Point defects in crystals that contain silicon: change in volume per atom and distance to the site's neighbours

The table lists change in volume per atom and distance to the site's neighbours for 15 point defects in crystals that contain silicon, calculated with LDA in GPAW.

| crystal | crystal structure | defect | change in volume (%) | mean distance to neighbours (Å) |
|---|---|---|---|---|
| Si4Ge3C | P-43m | Bi-doped, cell of 64 atoms | 1.16 | 2.58 |
| CoSi2 | fluorite | Bi-doped, cell of 24 atoms | 4.55 | 2.43 |
| Hf3TiSi2C6 | P31m | Al-doped, cell of 36 atoms | −0.41 | 2.14 |
| HfSiO4 | I4_1/amd | Bi-doped, cell of 36 atoms | 2.18 | 2.27 |
| CoNiSi4 | R-3m | 25% As | 6.44 | 2.59 |
| SiGe2 | Pmn2_1 | Sn-doped, cell of 24 atoms | 1.86 | 2.55 |
| Si2GeSn | P-4m2 | 25% Pb, +2.4% biaxial strain in the (001) plane | 0.75 | 2.60 |
| Si7Sn | P-4m2 | 3.57% Ga | 0.45 | 2.39 |
| TaSi2 | Fddd | 25% Zr | 2.53 | 2.87 |
| ZrTiSi2 | P2_1/m | 25% Ta | −2.10 | 2.64 |
| Hf3Si3P8 | Imm2 | Zr-doped, cell of 28 atoms | 0.29 | 2.60 |
| Ta5Si3 | I4/mcm | 10% Nb | 0.11 | 2.53 |
| Si6Ge5C | Cm | Al-doped, cell of 36 atoms | 0.41 | 2.39 |
| Co3NiSi4 | R3 | 25% Al | 2.04 | 2.53 |
| Si3Sn2Pb3 | P3m1 | 16.7% P | 0.60 | 2.59 |

The change in volume per atom ranges from −2.10 % for ZrTiSi2 with 25% Ta to 6.44 % for CoNiSi4 with 25% As. Knowing the distance to the site's neighbours of a crystal in this set says little about its change in volume per atom.